Below are maximum atomic spin moment and gap between filled and empty levels of 10 point defects in crystals that contain germanium. All values were calculated with r2SCAN in GPAW 26.7.0. All structures had been relaxed with PBE before these calculations.

| crystal | crystal structure | defect | max. spin moment of an atom (μB) | gap between filled and empty levels (eV) |
|---|---|---|---|---|
| Ge3N4 | I-43d | Sb-doped, cell of 28 atoms | 0.14 | 0.000 |
| Si5Ge3 | Cm | Ge vacancy (site 3 of 3), cell of 31 atoms | 0.13 | 0.000 |
| SiGe5N8 | Pm | Ge vacancy (site 1 of 5), cell of 27 atoms | 0.40 | 0.000 |
| SiGeS4 | I-4 | Ga-doped, cell of 30 atoms | 0.07 | 0.000 |
| Si3Ge | R3m | Ge vacancy, +1.5% biaxial strain in the (0001) plane, cell of 27 atoms | 0.15 | 0.000 |
| Zn2GeSnN4 | Pc | 12.5% C | 0.19 | 0.038 |
| Si5GeN8 | I-4 | O-doped, cell of 28 atoms | 0.24 | 0.729 |
| Si3Ge3N8 | Pm | 6.25% C | 0.25 | 1.094 |
| Si2GeO6 | C2 | 16.7% H | 0.22 | 1.253 |
| KNaGeF6 | F-43m | 16.7% O | 0.55 | 1.934 |

Crystals with a larger maximum atomic spin moment mostly have a larger gap between filled and empty levels, with some exceptions. Compare the Ge vacancy in SiGe5N8 and Zn2GeSnN4 with 12.5% C. The Ge vacancy in SiGe5N8 has a larger maximum atomic spin moment (0.40 μB vs 0.19 μB), but its gap between filled and empty levels is smaller: 0.000 eV vs 0.038 eV.